# Computed density, band gap and effective electron mass for crystals that contain aluminium

We calculated the density, band gap and effective electron mass of 6 crystals that contain aluminium with PBE, using VASP 6.6.1, and the results are given below.

| crystal | structure | density (g/cm³) | band gap (eV) | electron mass (mₑ) |
|---|---|---|---|---|
| AlIn3B2N6 | P31m | 5.762 | 0.767 | 0.148 |
| Al2Ga3InP6 | P3m1 | 3.590 | 1.116 | 0.124 |
| Al3InN4 | P-6m2 | 4.514 | 2.083 | 0.227 |
| ScAl2N3 | I-4m2 | 3.273 | 2.422 | 0.475 |
| AlSbO4 | P3_121 | 3.592 | 2.639 | 0.513 |
| Li4AlGa3O8 | P-3m1 | 3.733 | 2.835 | 0.367 |

At the top of the range in effective electron mass stood AlSbO4 with 0.513 mₑ, and at the bottom Al2Ga3InP6 with 0.124 mₑ. On the whole, the band gap rose with the effective electron mass, though not in every case. AlIn3B2N6 and Al2Ga3InP6 went against this. AlIn3B2N6 had the larger effective electron mass, 0.148 mₑ against 0.124 mₑ, but its band gap, 0.767 eV, was smaller than the 1.116 eV of Al2Ga3InP6. For the crystals that contain indium, 3 in all, the mean effective electron mass came to 0.166 mₑ. The others averaged 0.452 mₑ.

Compared with measurements, PBE usually gives slightly larger volumes and therefore slightly lower densities.